### Effective hole mass, effective electron mass, density and formation energy across crystals of space group F-43m

Below are effective hole mass, effective electron mass, density and formation energy of 9 crystals of space group F-43m. None of the values is measured. They were computed in VASP 6.6.1 with PBE. PBE usually gives volumes slightly larger than measured. Densities therefore come out slightly too low.

```
crystal,hole mass (mₑ),electron mass (mₑ),density (g/cm³),formation energy (eV/atom)
CdCo4HgO8,5.8,0.798,7.4,-0.9318
LaTiAlPbO6,0.9,1.504,7.3,-2.7888
CaZnRh4O8,3.8,0.688,6.3,-1.1662
Ni4SiGeO8,1.6,0.860,5.5,-1.3150
MgIn4CdSe8,0.9,0.051,5.3,-0.6247
Cd8TeSe6S,0.1,0.050,5.3,-0.5909
Al5AgSe8,0.7,0.087,4.6,-0.7383
MgAl4CdS8,0.9,0.448,3.0,-1.0667
K2ZrZnO4,3.2,0.513,2.8,-2.0065
```

The trend is negative. A higher formation energy usually comes with a smaller effective electron mass. CdCo4HgO8 goes against this trend. Its formation energy is higher than that of K2ZrZnO4, -0.9318 eV/atom against -2.0065 eV/atom. Yet its effective electron mass is larger, 0.798 mₑ against 0.513 mₑ. The formation energy spans from -2.7888 eV/atom for LaTiAlPbO6 to -0.5909 eV/atom for Cd8TeSe6S. Split the table by whether the crystals contain selenium. The 3 that do average -0.6513 eV/atom in formation energy. The rest average -1.5458 eV/atom.